**Calculated minimum direct gap and mean nearest-neighbour distance of crystals of space group Fd-3m**

For 6 crystals of space group Fd-3m, the minimum direct gap and mean nearest-neighbour distance were computed with WC using SIESTA, and the results are collected in the following table. The column of mean atomic mass is given for reference and follows from the formula alone.

| crystal | minimum direct gap (eV) | mean atomic mass (u) | mean nearest-neighbour distance (Å) |
|---|---|---|---|
| Ta2Cd2O7 | 2.45 | 63.5 | 2.044 |
| Nb2Cd2O7 | 2.33 | 47.5 | 2.046 |
| Zr3N4 | 0.66 | 47.1 | 2.129 |
| Ge3N4 | 1.87 | 39.1 | 1.944 |
| GeO2 | 2.12 | 34.9 | 1.737 |
| Si3N4 | 3.24 | 20.0 | 1.814 |

The mean nearest-neighbour distances roughly follow the mean atomic masses, with the larger mean nearest-neighbour distances found mostly among the crystals of higher mean atomic mass. This does not hold for Ta2Cd2O7 compared with Zr3N4. With a higher mean atomic mass, 63.5 u versus 47.1 u, Ta2Cd2O7 nonetheless has a smaller mean nearest-neighbour distance, 2.044 Å versus 2.129 Å. The smallest mean nearest-neighbour distance was calculated for GeO2, 1.737 Å, whereas Zr3N4 reaches the largest mean nearest-neighbour distance in the set, 2.129 Å.